### Sheets that contain tin and their calculated band gap and mean nearest-neighbour distance

The table below lists the band gap and mean nearest-neighbour distance of 9 sheets that contain tin, all calculated with r2SCAN+rVV10 in the unnamed plane-wave code.

| crystal | form | band gap (eV) | mean nearest-neighbour distance (Å) |
|---|---|---|---|
| ZrSnS4 | 3 layers | 0.5 | 2.5560 |
| ZnGeSn2O4 | 2 layers | 1.4 | 2.0137 |
| TaSnSe4 | 2 layers | 0.0 | 2.6053 |
| SnPbO2 | single layer | 2.9 | 2.2048 |
| GeSnSe2 | single layer | 1.4 | 2.5837 |
| SnS2 | 2 layers | 1.9 | 2.5703 |
| Hf3SnSe8 | 2 layers | 0.0 | 2.6773 |
| MgGeSn2O4 | single layer | 2.7 | 2.0134 |
| SnPbTeSe2 | 2 layers | 0.0 | 2.8395 |

Averaged over the 3 crystals that contain oxygen, the band gap is 2.3 eV, whereas the remaining crystals average 0.6 eV. There is a general tendency for the mean nearest-neighbour distance to be smaller where the band gap is larger. GeSnSe2 and ZrSnS4 go against this tendency: with a band gap of 1.4 eV, GeSnSe2 exceeds ZrSnS4 (0.5 eV) in this respect, yet its mean nearest-neighbour distance, 2.5837 Å, is larger than that of ZrSnS4, 2.5560 Å.